## Poisson's ratio, elastic constant C12 and elastic constant C11 for a set of crystals that contain mercury

The entries in the table are the Poisson's ratio, elastic constant C12 and elastic constant C11 of 8 crystals that contain mercury, computed with AM05 in SIESTA.

| crystal | structure | Poisson's ratio | C12 (GPa) | C11 (GPa) |
|---|---|---|---|---|
| NaLiHgTe2 | P-4m2 | 0.36 | 21.9 | 51 |
| SrHg | CsCl type | 0.30 | 37.0 | 63 |
| Zn2HgS3 | P3m1 | 0.33 | 44.9 | 102 |
| MgHgS2 | R3m | 0.36 | 45.3 | 85 |
| Hg2SeS | P-4m2 | 0.42 | 45.8 | 84 |
| Hg4Se3S | P3m1 | 0.39 | 48.7 | 72 |
| HgS | zinc blende | 0.37 | 64.0 | 85 |
| TiHgN2 | P3m1 | 0.40 | 121.2 | 185 |

The highest elastic constant C12 in the table belongs to TiHgN2 (121.2 GPa), the lowest to NaLiHgTe2 (21.9 GPa). Crystals with a higher elastic constant C12 tend to have a higher Poisson's ratio as well, although the trend is not without exceptions. The trend does not hold for HgS and Hg2SeS. With 64.0 GPa, HgS has the higher elastic constant C12 (against 45.8 GPa for Hg2SeS), but its Poisson's ratio is lower: 0.37 against 0.42.